### Net spin moment per atom and degree of spin polarisation near the Fermi level of crystals that contain calcium

Below are 9 crystals that contain calcium. For each, net spin moment per atom and degree of spin polarisation near the Fermi level were computed with PBEsol in Quantum ESPRESSO. PBE was used for the relaxation that preceded these calculations.

| crystal | structure | net moment per atom (μB) | degree of spin polarisation (%) |
|---|---|---|---|
| CaRuO3 | I4/mcm | 0.33 | 28.7 |
| Ca2TiCrO6 | P4/mmm | 0.20 | 99.6 |
| Ca2TaFeO6 | P4/mmm | 0.37 | 44.1 |
| CaIrO3 | Cmcm | 0.12 | 11.6 |
| Ca2NbFeO6 | P4/mmm | 0.33 | 43.1 |
| Ca2VMnO6 | P4/mmm | 0.28 | 27.4 |
| CaFeCoSb2 | I-4m2 | 0.40 | 20.7 |
| Ca2VCoO6 | P4/mmm | 0.17 | 64.2 |
| CaFeCoBi2 | I-4m2 | 0.90 | 57.6 |

The largest net spin moment per atom belongs to CaFeCoBi2 (0.90 μB), and the smallest net spin moment per atom to CaIrO3 (0.12 μB). The net spin moment per atom does not follow the degree of spin polarisation near the Fermi level in any clear way. Of the crystals, 4 contain iron. Their mean net spin moment per atom is 0.50 μB, against 0.22 μB for the others.